I run PBEsol calculations in VASP for 6 point defects in crystals that contain silicon, and the table shows the resulting maximum shift of a host atom and defect formation energy.

| crystal | crystal structure | defect | max. shift of a host atom (Å) | defect formation energy (eV) |
|---|---|---|---|---|
| Si3Ge2C | P3m1 | C-on-Ge antisite (site 1 of 2), cell of 24 atoms | 0.32 | 0.37 |
| Si3C | P-4m2 | C-on-Si antisite (next to 2 C), +1.2% biaxial strain in the (001) plane, cell of 32 atoms | 0.32 | 2.76 |
| WSiC2 | P3m1 | C vacancy (next to 4 W), cell of 31 atoms | 0.30 | 0.03 |
| ZnSiN2 | R3m | N vacancy (next to 3 Si and 1 Zn), −1.2% biaxial strain in the (0001) plane, cell of 27 atoms | 0.24 | 5.02 |
| Cd2SiGeAs4 | I-4 | As-on-Cd antisite (site 1 of 2), cell of 32 atoms | 0.05 | 1.73 |
| MgIr2Si | Heusler | Si-on-Ir antisite, cell of 32 atoms | 0.05 | 2.36 |

- Here the defect formation energy and the maximum shift of a host atom seem unrelated, at least in any way the table makes clear.
- Of all the crystals here, the N vacancy in ZnSiN2 comes out with the highest defect formation energy (5.02 eV), while the C vacancy in WSiC2 has the lowest (0.03 eV).
- Of the crystals in the table, 3 contain carbon. Their mean defect formation energy is 1.05 eV, against 3.04 eV for the others.

These are neutral defects, and the energies count atoms as exchanged with the pure elements.